**Table of formation energy, electron mean free path at 300 K, electron–phonon coupling constant and phonon-limited resistivity at 300 K for crystals that contain nickel**

The following table gives calculated formation energy, electron mean free path at 300 K, electron–phonon coupling constant and phonon-limited resistivity at 300 K for 11 crystals that contain nickel. The calculations used r2SCAN as implemented in the unnamed code.

```
crystal      structure  formation energy (eV/atom)  electron mean free path at 300 K (nm)  electron–phonon coupling λ  resistivity from phonons at 300 K (μΩ cm)
ScNiGe           P-62m                       -0.81                                      6                       0.286                                       27.9
HfNi2Si2        I4/mmm                       -0.77                                      9                       0.303                                       12.1
TiAlNiCu         F-43m                       -0.51                                      5                       0.301                                       32.9
Al4Ni3Ag          Cmmm                       -0.49                                     12                       0.316                                        9.6
NiPdGe          P4/nmm                       -0.44                                     25                       0.122                                       11.7
ZnNiSb    half-Heusler                       -0.24                                     13                       0.315                                        7.7
In3Ni2           P-3m1                       -0.22                                     22                       0.158                                        7.1
CoNiGe2         Pmc2_1                       -0.19                                      7                       0.260                                       34.6
NiIrGe          P4/nmm                       -0.14                                      2                       0.742                                       68.4
InNi2Cu         P4/mmm                       -0.05                                     21                       0.124                                        7.7
NiW3        Cu3Au type                        0.23                                      5                       0.561                                       15.1
```

No consistent trend connects the formation energy with the electron–phonon coupling constant in this table. Of all entries, the highest formation energy belongs to NiW3 (0.23 eV/atom) and the lowest formation energy to ScNiGe (-0.81 eV/atom).